Density and volume per atom of crystals that contain platinum

What follows is a table of density and volume per atom for 6 crystals that contain platinum, computed with EAM in LAMMPS 22 Jul 2025. The column for mean atomic mass doesn't depend on the calculations at all, only on the formula.

| crystal | structure | density (g/cm³) | volume per atom (Å³) | mean atomic mass (u) |
|---|---|---|---|---|
| Co3Pt | Cmmm | 12.99 | 11.9 | 92.97 |
| Fe2Ni3Pd2Pt | Pmm2 | 11.56 | 12.5 | 86.96 |
| Co3PdPt3 | R3 | 15.61 | 13.2 | 124.07 |
| AgAu3Pt | P1 | 18.10 | 16.4 | 178.77 |
| Fe3Ni3Pt2 | Pmmm | 13.06 | 11.7 | 91.72 |
| FeCoPt2 | Cmmm | 16.32 | 12.8 | 126.23 |

The largest volume per atom in the table belongs to AgAu3Pt at 16.4 Å³, and the smallest to Fe3Ni3Pt2 at 11.7 Å³. There is a tendency for mean atomic mass and volume per atom to rise together: where the mean atomic mass is higher, the volume per atom is usually larger too. Compare Co3Pt with Fe2Ni3Pd2Pt: Co3Pt has the higher mean atomic mass, 92.97 u against 86.96 u, while its volume per atom of 11.9 Å³ is smaller than the 12.5 Å³ of Fe2Ni3Pd2Pt. Splitting the table, the 3 crystals that contain iron average 12.3 Å³ in volume per atom, and the others 13.8 Å³.